This update covers 11 crystals of two elements, with the elastic constant C13, density, longitudinal speed of sound and Poisson's ratio of each calculated with PET-OMat-S in UPET.

| crystal | structure | C13 (GPa) | density (g/cm³) | longitudinal speed of sound (km/s) | Poisson's ratio |
|---|---|---|---|---|---|
| Ge11Pb5 | P3m1 | 23 | 6.4 | 3.33 | 0.282 |
| NiAg | P4/mmm | 117 | 9.8 | 4.43 | 0.346 |
| LaFe5 | P6/mmm | 70 | 7.5 | 4.47 | 0.292 |
| Si3As4 | P6_3/m | 37 | 3.6 | 4.50 | 0.340 |
| Cu5W | P6_322 | 109 | 10.9 | 4.54 | 0.371 |
| SiSn | wurtzite | 19 | 4.4 | 4.77 | 0.230 |
| Cu3Ru | R-3m | 98 | 9.7 | 5.19 | 0.321 |
| MnCo3 | R-3m | 72 | 8.4 | 5.32 | 0.324 |
| CoNi2 | P-3m1 | 99 | 9.1 | 5.99 | 0.284 |
| AlMo2 | I4/mmm | 146 | 7.8 | 6.00 | 0.316 |
| Al5Fe3 | P4/mmm | 99 | 5.0 | 7.59 | 0.217 |

Cu5W comes out on top for density with 10.9 g/cm³, while Si3As4 sits at the bottom with 3.6 g/cm³. On the whole, the elastic constant C13 follows the density upward, although some crystals may not fit the trend. Cu3Ru and AlMo2 go against this. The density of Cu3Ru is higher (9.7 g/cm³ versus 7.8 g/cm³), but its elastic constant C13, 98 GPa, is lower than the 146 GPa of AlMo2.